We report the calculated density of states near the Fermi level and change in volume per atom of 8 point defects in crystals that contain silicon. All values come from optB88-vdW runs in CP2K.

```
crystal,crystal structure,defect,DOS within 0.4 eV of the Fermi level (states/eV per atom),change in volume (%)
Ti3PdSi4,Pm,6.25% Bi,0.55,4.2
NiPtSi2,P4mm,25% Au,0.35,1.8
NbSi2,P6_422,16.7% As,0.32,2.2
PtSi,Pnma,25% Ag,0.32,3.8
HfTiSi4,Amm2,5% Ga,0.26,0.4
Si3Pb,P-4m2,"Al-doped, cell of 32 atoms",0.21,-1.9
SiGeSn2,Pmm2,"12.5% As, +0.5% biaxial strain in the (001) plane",0.17,-0.7
Si2GeSn,P3m1,"Bi-doped, cell of 32 atoms",0.12,1.2
```

A higher density of states near the Fermi level mostly goes with a larger change in volume per atom. Compared with Bi-doped Si2GeSn, Al-doped Si3Pb has a higher density of states near the Fermi level, 0.21 states/eV per atom against 0.12 states/eV per atom, and nevertheless a smaller change in volume per atom, -1.9 % against 1.2 %. With 4.2 %, Ti3PdSi4 with 6.25% Bi shows the largest change in volume per atom. Al-doped Si3Pb shows the smallest, with -1.9 %.